This table gives computed electron affinity and band gap for 9 films that contain sulfur. The calculations used HSE06 as implemented in VASP 6.6.1. The crystal structures were relaxed beforehand with PBEsol.

\begin{tabular}{lrrrr}
\hline
crystal & crystal structure & film & electron affinity (eV) & band gap (eV) \\
\hline
Ti3Sn3Se2S10(110) & – & 8 Å, Se at the surface & 5.23 & 1.32 \\
TiSnS4(110) & Imma & 5.0 Å & 4.95 & 1.60 \\
CdHg2Te2S(010) & – & 14 Å, S at the surface & 4.88 & 0.83 \\
Ge2TeS(11-20) & R3m & 6.0 Å & 4.07 & 0.86 \\
HfSnS3(010) & Pnma & 5.5 Å & 3.89 & 2.39 \\
Zn3Se2S(10-10) & – & 10 Å, S at the surface & 3.42 & 3.06 \\
MgCdTeS(11-20) & R3m & 4.3 Å & 3.11 & 3.47 \\
NaBiS2(11-20) & R-3m & 12.0 Å & 2.92 & 2.36 \\
ZnS(11-20) & R3m & 3.8 Å & 2.69 & 4.23 \\
\hline
\end{tabular}

Crystals with a larger band gap tend to have a smaller electron affinity. The trend is not strict. Ti3Sn3Se2S10(110) and CdHg2Te2S(010) run against this trend. Ti3Sn3Se2S10(110) has the larger band gap (1.32 eV against 0.83 eV). Yet its electron affinity is larger (5.23 eV against 4.88 eV). The comparison of TiSnS4(110) with Ge2TeS(11-20) gives another counterexample. For TiSnS4(110), the band gap is 1.60 eV, and for Ge2TeS(11-20), it is 0.86 eV. Despite the larger band gap, TiSnS4(110) has an electron affinity of 4.95 eV, which is larger than the 4.07 eV of Ge2TeS(11-20). Ti3Sn3Se2S10(110) has the largest electron affinity in the table, at 5.23 eV. ZnS(11-20) has the smallest, at 2.69 eV.